# Table of band gap and effective electron mass for crystals that contain cobalt

For 8 crystals that contain cobalt, the band gap and effective electron mass were computed with LDA, using FLEUR MaX-R8.1. The results are given in the table. The crystal structures had been relaxed with PBEsol before these calculations. Unlike the other columns, the mean atomic mass follows from the chemical formula and needs no calculation.

```
crystal        structure  mean atomic mass (u)  band gap (eV)  electron mass (mₑ)
ZrCoP       half-Heusler                  60.4          1.296                2.53
TiCoSb      half-Heusler                  76.2          1.097                2.09
ZrCoBi      half-Heusler                 119.7          1.009                1.57
Li3InCo2O6          C2/m                  29.1          0.858                1.73
ZrCoAs      half-Heusler                  75.0          1.228                2.30
KCoO2               R-3m                  32.5          0.825                1.25
LiCoO2              R-3m                  24.5          0.908                1.58
VCoSi       half-Heusler                  46.0          0.499                0.32
```

ZrCoP has the largest effective electron mass in the table (2.53 mₑ), and VCoSi the smallest (0.32 mₑ). The effective electron mass and the band gap tend to go together in this table: a larger effective electron mass usually comes with a larger band gap. The trend does not hold for Li3InCo2O6 and ZrCoBi. The effective electron mass is 1.73 mₑ for Li3InCo2O6 and 1.57 mₑ for ZrCoBi, while the band gap is 0.858 eV and 1.009 eV respectively, so the band gap of Li3InCo2O6 is smaller. The mean effective electron mass is 2.13 mₑ for the 3 crystals that contain zirconium and 1.39 mₑ for all others.